**Density of states near the Fermi level, maximum atomic spin moment and degree of spin polarisation near the Fermi level of crystals of space group P4/mmm that contain platinum**

The density of states near the Fermi level, maximum atomic spin moment and degree of spin polarisation near the Fermi level shown here were obtained from revTPSS calculations in VASP for 6 crystals of space group P4/mmm that contain platinum. The crystal structures used here had been relaxed beforehand with PBEsol. The mean atomic mass followed from the formula and was therefore not one of the calculated results.

```
crystal   DOS within 0.2 eV of the Fermi level (states/eV per atom)  max. spin moment of an atom (μB)  degree of spin polarisation (%)  mean atomic mass (u)
AlNi6Pt                                                        1.32                             0.379                            58.93                 71.78
MnNi6Pt                                                        1.30                             3.254                            47.04                 75.27
Mn5Co4Pt                                                       0.66                             3.339                            82.89                 70.55
Ag2PtIr                                                        1.01                             0.617                            14.22                150.76
FePt                                                           0.62                             2.918                            38.36                125.46
FeCoPt2                                                        0.53                             3.056                            27.49                126.23
```

Of all the crystals in the table, Mn5Co4Pt had the highest degree of spin polarisation near the Fermi level (82.89 %), and Ag2PtIr had the lowest degree of spin polarisation near the Fermi level (14.22 %). I found that the mean atomic mass put the crystals in precisely the opposite order to the degree of spin polarisation near the Fermi level, with no exceptions.